Calculations with EAM in LAMMPS gave the density, bulk modulus, volume per atom and Young's modulus of 15 crystals that contain palladium. The table below shows the results.

```
crystal	structure	density (g/cm³)	bulk modulus (GPa)	volume per atom (Å³)	Young's modulus (GPa)
CoNi2Pd	P3m1	9.6	152.06	12.2	148.53
Fe8Co4NiPd3	Pmm2	9.0	150.48	12.2	119.60
FeCoNiPd	Pmm2	9.5	159.54	12.3	136.26
Fe5Pd	P-3m1	8.6	120.71	12.5	109.31
Co3Ni3Pd4	Cm	10.1	159.21	12.8	122.60
Ni4PdPt2	R3m	13.5	170.75	12.8	152.67
FeCoPd2	P4/mmm	10.3	186.32	13.3	159.88
Fe3Co2Pd5	C2/m	10.2	183.75	13.3	157.29
Co3Pd4	C2/m	10.7	194.03	13.4	150.42
FeCo2Pd5	Pm	10.8	194.31	13.6	156.81
Fe3Pd5	Pmm2	10.7	184.19	13.6	146.59
Fe3Pd5	Pm	10.6	176.12	13.7	147.36
NiAg2Pd	Pmmm	10.4	142.54	15.1	113.19
Au3Pd5	I4/mmm	15.0	179.22	15.6	109.53
Ag6AuPd	P4/mmm	11.9	112.47	16.6	96.46
```

Most crystals with a higher density also show a larger volume per atom. Compare Ni4PdPt2 and NiAg2Pd. The density is 13.5 g/cm³ for Ni4PdPt2 and 10.4 g/cm³ for NiAg2Pd. The volume per atom is 12.8 Å³ for Ni4PdPt2 and 15.1 Å³ for NiAg2Pd. So Ni4PdPt2 has the higher density but the smaller volume per atom. The mean atomic mass in u, divided by the volume per atom in Å³, gives the density once multiplied by 1.6605. The result is in g/cm³.